# Formation energy, density and mean nearest-neighbour distance of crystals of three elements

We calculated the formation energy, density and mean nearest-neighbour distance of 11 crystals of three elements. The method was SevenNet-l3i5, and the program was SevenNet. The mean atomic mass is not a calculated result. It follows from the formula.

```
crystal   structure  formation energy (eV/atom)  mean atomic mass (u)  density (g/cm³)  mean nearest-neighbour distance (Å)
LiIn2Ru     Heusler                       -0.16                  84.4             8.04                                 2.83
NaAu7O4        C2/m                       -0.22                 122.1            11.27                                 2.05
NbReB          Fmmm                       -0.43                  96.6            12.65                                 2.40
LiRh2Sn     Heusler                       -0.58                  82.9             9.18                                 2.69
Zr3Al3C5   P6_3/mmc                       -0.60                  37.7             5.07                                 2.15
Nb3CN2        P-6m2                       -0.74                  53.1             7.77                                 2.26
AlInO3           Cc                       -2.20                  38.0             4.07                                 1.84
NaNbO3          R3c                       -2.42                  32.8             4.32                                 2.02
TiSiO4       P2_1/c                       -2.75                  23.3             4.18                                 1.81
HfSi3O8          C2                       -2.91                  32.6             2.94                                 1.65
ZrHf3O8        Pmm2                       -3.45                  62.9             9.17                                 2.07
```

The table shows a trend. When the formation energy is higher, the mean atomic mass is mostly higher too. Among the departures from this tendency is Zr3Al3C5. Its formation energy of -0.60 eV/atom exceeds the -3.45 eV/atom of ZrHf3O8, whereas its mean atomic mass (37.7 u) is lower than the 62.9 u found for ZrHf3O8.

The formation energy averages -2.33 eV/atom over the 6 crystals that contain oxygen. Over the other crystals it averages -0.50 eV/atom. LiIn2Ru has the highest formation energy in the table, -0.16 eV/atom. ZrHf3O8 has the lowest, -3.45 eV/atom.